# Calculated formation energy, density, band gap and volume per atom of crystals of space group Pm-3m that contain selenium

The table below lists the formation energy, density, band gap and volume per atom of 9 crystals of space group Pm-3m that contain selenium. All values were calculated with r2SCAN in GPAW 26.7.0.

| crystal | formation energy (eV/atom) | density (g/cm³) | band gap (eV) | volume per atom (Å³) |
|---|---|---|---|---|
| Sr4SeS3 | -2.4462 | 3.84 | 2.9 | 28.4 |
| Ca4TeSe3 | -2.1754 | 3.90 | 2.4 | 27.9 |
| Ca3MgSe4 | -2.0567 | 3.83 | 1.9 | 25.0 |
| Li8SeS3 | -1.4836 | 1.97 | 3.6 | 16.2 |
| Li8Se3S | -1.4375 | 2.58 | 3.5 | 17.4 |
| Mg4TeSe3 | -1.2990 | 4.35 | 1.9 | 22.1 |
| Mg3PbSe4 | -1.1429 | 5.31 | 0.0 | 23.3 |
| Cd4TeSe3 | -0.5550 | 6.97 | 0.0 | 24.2 |
| Zn4TeSe3 | -0.4148 | 6.49 | 0.0 | 20.0 |

For the 3 crystals that contain sulfur, the band gap averages 3.3 eV. The remaining crystals average 1.0 eV. As a rule, crystals with a larger band gap are seen to have a lower density, although there are exceptions. Not all crystals follow the trend, as Ca4TeSe3 and Ca3MgSe4 show. The band gap is larger for Ca4TeSe3 (2.4 eV versus 1.9 eV), but the density of Ca4TeSe3, 3.90 g/cm³, is higher than that of Ca3MgSe4, 3.83 g/cm³.